## Computed values of Fermi velocity and density of states near the Fermi level for crystals of two elements

For 13 crystals of two elements, the Fermi velocity and density of states near the Fermi level were calculated with PBEsol+SOC, using GPAW, and are given below. Before these calculations, all structures had been relaxed with r2SCAN. Unlike the other columns, the mean atomic mass followed directly from the chemical formula.

```
crystal,structure,mean Fermi velocity (×10⁵ m/s),DOS within 0.2 eV of the Fermi level (states/eV per atom),mean atomic mass (u)
NiSb,NiAs type,5.859,0.53,90.2
AgW,CsCl type,3.443,1.22,145.9
PdTe2,CdI2 type,5.937,0.51,120.5
IrRu,P4/nmm,6.035,0.91,146.6
AlPt3,Cu3Au type,3.520,0.66,153.1
PtMo,Pmma,3.457,0.77,145.5
PtRu,WC type,3.417,1.36,148.1
NiRu,P4/nmm,3.416,1.31,79.9
Ag3Sb,Pmm2,9.046,0.29,111.3
RhRu,P4/nmm,5.330,1.07,102.0
NbC,WC type,3.549,0.84,52.5
AlAs,rock salt,7.374,0.39,51.0
V3Ag,Cu3Au type,2.338,1.68,65.2
```

Where the density of states near the Fermi level was higher, the Fermi velocity was usually lower. IrRu and AlPt3 went against this. With a density of states near the Fermi level of 0.91 states/eV per atom, IrRu exceeded AlPt3, at 0.66 states/eV per atom, yet the Fermi velocity of IrRu was 6.035 ×10⁵ m/s and thus higher than the 3.520 ×10⁵ m/s of AlPt3. Of the crystals in the table, 4 contain ruthenium. Their density of states near the Fermi level averaged 1.16 states/eV per atom, whereas the others averaged 0.77 states/eV per atom.